For 8 crystals of space group P2/m that contain sulfur we give the band gap and formation energy. All values were computed with r2SCAN using GPAW 26.7.0.

| crystal | band gap (eV) | formation energy (eV/atom) |
|---|---|---|
| ScCdS2Cl | 1.60 | -1.380 |
| Pb8Se5S3 | 0.59 | -0.671 |
| PdPtTe2S2 | 0.00 | -0.368 |
| Ta2S5 | 0.00 | -0.794 |
| Mg2ZnCu3S6 | 0.00 | -0.740 |
| TaNbS5 | 0.00 | -0.781 |
| Zr3HfSn4S16 | 0.69 | -1.113 |
| CsLuSeS | 2.22 | -2.022 |

- The formation energy ranges from -2.022 eV/atom for CsLuSeS to -0.368 eV/atom for PdPtTe2S2.
- The band gap tends to fall as the formation energy rises.
- The tendency does not hold for Pb8Se5S3 and Ta2S5. Although Pb8Se5S3 has the higher formation energy of the two (-0.671 eV/atom, -0.794 eV/atom), its band gap of 0.59 eV is larger than the 0.00 eV of Ta2S5.

Whether each of these crystals can be made is not something such calculations reveal, and some are known only on paper.